We calculated the volume per atom and minimum optical phonon frequency of 10 crystals of space group C2/m with EAM as implemented in LAMMPS, and the table that follows reports the values obtained.

```
crystal	volume per atom (Å³)	min. optical phonon at Γ (cm⁻¹)
CoNi2Cu	11.2	134.43
FeCo4	11.2	138.69
TiW4	16.2	109.57
Zr4Fe3Mo5	16.4	98.77
Co2Cu	11.4	121.43
CuAgPd2	14.7	82.46
Co2PdPt	13.0	109.98
Ni5Pt	11.2	113.20
TaW6	16.1	111.45
Ti2CuMo9	15.7	119.79
```

Crystals with a larger volume per atom tend to have a lower minimum optical phonon frequency, although the trend is not strict. Not all crystals follow the trend, as TiW4 and CuAgPd2 show. The volume per atom is larger for TiW4 (16.2 Å³ versus 14.7 Å³), but the minimum optical phonon frequency of TiW4, 109.57 cm⁻¹, is higher than that of CuAgPd2, 82.46 cm⁻¹. The calculated minimum optical phonon frequency reaches its largest value for FeCo4, namely 138.69 cm⁻¹, and its smallest for CuAgPd2, namely 82.46 cm⁻¹. Averaged over the 4 crystals that contain cobalt, the minimum optical phonon frequency comes to 126.13 cm⁻¹, compared with 105.87 cm⁻¹ for the others.